Table of formation energy, lattice parameter c and volume per atom for crystals of space group P6_3 that contain sulfur

I calculated the formation energy, lattice parameter c and volume per atom of 16 crystals of space group P6_3 that contain sulfur with PBE in VASP 6.6.1, and the table below lists the results. Unlike the other columns, the mean atomic mass needs no calculation, since the formula fixes it.

```
crystal    formation energy (eV/atom)  c (Å)  mean atomic mass (u)  volume per atom (Å³)
La3AgSiS7                       -1.61  5.835                    65                 23.17
La3AgGeS7                       -1.53  5.898                    68                 23.45
La3AgSnS7                       -1.51  6.068                    72                 24.07
Er3GaCoS7                       -1.74  6.148                    71                 19.85
Nd3MnGaS7                       -1.84  6.157                    65                 22.30
Dy3MnAlS7                       -1.87  6.158                    66                 20.05
Sm3AlFeS7                       -1.86  6.165                    63                 21.32
Tb3GaCoS7                       -1.76  6.180                    69                 20.38
Sm3GaFeS7                       -1.77  6.183                    67                 21.41
Sm3AlCoS7                       -1.85  6.205                    63                 21.06
Sm3AlNiS7                       -1.86  6.209                    63                 21.23
Sm3GaNiS7                       -1.77  6.218                    67                 21.31
Nd3AlCoS7                       -1.85  6.228                    62                 21.68
Nd3GaNiS7                       -1.77  6.241                    65                 21.91
KLiSO4                          -1.93  8.801                    20                 14.74
CsLiSO4                         -1.92  9.045                    34                 16.97
```

Crystals with a higher formation energy mostly have a higher mean atomic mass as well, though not without exceptions. An exception I find is La3AgSiS7, whose formation energy (-1.61 eV/atom) is higher than that of Sm3GaFeS7 (-1.77 eV/atom) while its mean atomic mass (65 u) is lower than that of Sm3GaFeS7 (67 u). The formation energy ranges from -1.93 eV/atom for KLiSO4 to -1.51 eV/atom for La3AgSnS7.